We list 9 crystals of space group Pmm2 in the table below. Each row shows the volume per atom, density, transverse speed of sound and Young's modulus of one crystal. These values were computed with EAM in LAMMPS.

\begin{tabular}{lrrrr}
\hline
crystal & volume per atom (Å³) & density (g/cm³) & transverse speed of sound (km/s) & Young's modulus (GPa) \\
\hline
Fe3Co2Ni7 & 11.13 & 8.7 & 2.755 & 173.2 \\
Co3Ni3Cu2 & 11.20 & 8.9 & 2.841 & 187.8 \\
Fe2CoNi4Pt & 11.35 & 11.0 & 2.348 & 162.6 \\
Co2Ni2Cu3Pd & 11.92 & 9.3 & 2.381 & 140.0 \\
Fe8Co4NiPd3 & 12.23 & 9.0 & 2.204 & 119.6 \\
Co2Ni2CuPd3 & 12.74 & 10.1 & 2.218 & 134.3 \\
Fe3Co4Pd4Pt & 12.86 & 11.0 & 2.262 & 153.4 \\
FeCoPt2 & 12.88 & 16.3 & 1.950 & 169.8 \\
TiAl3 & 16.76 & 3.2 & 3.653 & 112.8 \\
\hline
\end{tabular}

Where the transverse speed of sound is higher, the density is usually lower. Compare Fe2CoNi4Pt with Fe8Co4NiPd3. The transverse speed of sound is higher for Fe2CoNi4Pt (2.348 km/s against 2.204 km/s). The density is higher for Fe2CoNi4Pt (11.0 g/cm³ against 9.0 g/cm³). This runs against the tendency. TiAl3 has the highest transverse speed of sound in the table, at 3.653 km/s. FeCoPt2 has the lowest, at 1.950 km/s.